We calculate the effective hole masses of 7 crystals that contain lanthanum with WC, using FLEUR, and collect the results below. Before these runs, PBEsol relaxes each crystal structure. The formula alone sets the mean atomic mass, so this column is not a calculated result.

| crystal | structure | hole mass (mₑ) | mean atomic mass (u) |
|---|---|---|---|
| KLaSe2 | R-3m | 0.61 | 83.99 |
| NaLaSe2 | R-3m | 1.15 | 79.96 |
| RbLaSe2 | R-3m | 0.61 | 95.58 |
| La2YScO6 | P3m1 | 3.63 | 50.77 |
| LaScO3 | P2/m | 1.57 | 46.37 |
| La2YAlO6 | P3m1 | 4.00 | 48.97 |
| LaLuO3 | P3m1 | 1.15 | 72.38 |

Crystals that contain selenium, 3 in all, average 0.79 mₑ in effective hole mass, against 2.59 mₑ for the remainder. In general, where the effective hole mass is larger, the mean atomic mass is lower. One exception is La2YScO6 compared with LaScO3. Its effective hole mass is larger (3.63 mₑ against 1.57 mₑ), while its mean atomic mass is higher (50.77 u against 46.37 u).